### Results for crystals of space group P4/mmm: elastic constant C33 and elastic constant C12

The table gives elastic constant C33 and elastic constant C12 for 16 crystals of space group P4/mmm, calculated with PET-MAD-S 1.6 in UPET 0.3.1. A calculated crystal is not necessarily one that can be made, and some of those here exist only on paper.

\begin{tabular}{lrr}
\hline
crystal & C33 (GPa) & C12 (GPa) \\
\hline
TaRuCN & 542.17 & 345.1 \\
Ti3NbN4 & 576.00 & 244.4 \\
Cu2RuMo & 199.66 & 205.8 \\
TaNbSi2 & 379.19 & 184.7 \\
NbMo5 & 305.57 & 100.7 \\
MoTeS6 & 158.28 & 80.2 \\
Ba2InSbO6 & 215.26 & 77.2 \\
Sc2GaN3 & 367.44 & 59.9 \\
HgGeTeS & 94.12 & 59.7 \\
CdSnSeS & 105.25 & 57.7 \\
LaSc2S4I & 72.15 & 57.2 \\
BeHgS2 & 143.55 & 51.6 \\
In2TeSe & 59.62 & 36.7 \\
K2PtF4 & 38.43 & 16.9 \\
RbBr2F & 95.46 & 9.6 \\
K2CaIN & 114.90 & 0.3 \\
\hline
\end{tabular}

As a rule, though with exceptions, a crystal with a higher elastic constant C12 here also has a higher elastic constant C33. LaSc2S4I goes against this. Its elastic constant C12 is higher than that of K2CaIN (57.2 GPa against 0.3 GPa), yet its elastic constant C33 is lower (72.15 GPa against 114.90 GPa).